## Calculated gap between filled and empty levels, maximum shift of a host atom and outward shift of the neighbours of point defects in crystals that contain selenium

r2SCAN+D3(BJ) calculations in VASP gave the gap between filled and empty levels, maximum shift of a host atom and outward shift of the neighbours listed here for 8 point defects in crystals that contain selenium.

| crystal | crystal structure | defect | gap between filled and empty levels (eV) | max. shift of a host atom (Å) | mean outward shift of neighbours (Å) |
|---|---|---|---|---|---|
| Ga2In2Se3S | P3m1 | Se-on-S antisite, cell of 32 atoms | 1.136 | 0.032 | 0.028 |
| SnSeS | P6_3mc | S-on-Sn antisite, cell of 24 atoms | 1.007 | 0.111 | -0.067 |
| PtSnSe2S2 | P2/m | Pt-on-Se antisite, cell of 24 atoms | 1.006 | 0.271 | -0.113 |
| HfSnSe4 | P-3m1 | Sn vacancy, cell of 23 atoms | 0.639 | 0.958 | -0.040 |
| HfSn2SeS5 | P3m1 | Hf-on-Sn antisite (next to 6 S), cell of 36 atoms | 0.573 | 0.013 | -0.011 |
| TiSnSeS3 | P3m1 | Sn-on-Ti antisite, cell of 24 atoms | 0.000 | 0.096 | 0.095 |
| TiSnSe2S2 | P3m1 | Sn-on-Se antisite (next to 3 Sn), cell of 24 atoms | 0.000 | 0.426 | 0.057 |
| Sb6Te8Se | Cm | Se-on-Sb antisite (site 2 of 4), cell of 30 atoms | 0.000 | 0.476 | 0.098 |

Broadly, gap between filled and empty levels and outward shift of the neighbours run opposite, so a larger gap between filled and empty levels usually means a smaller outward shift of the neighbours. The Se-on-S antisite in Ga2In2Se3S goes against this: its gap between filled and empty levels is larger than that of the Pt-on-Se antisite in PtSnSe2S2 (1.136 eV against 1.006 eV), yet its outward shift of the neighbours is larger (0.028 Å against -0.113 Å).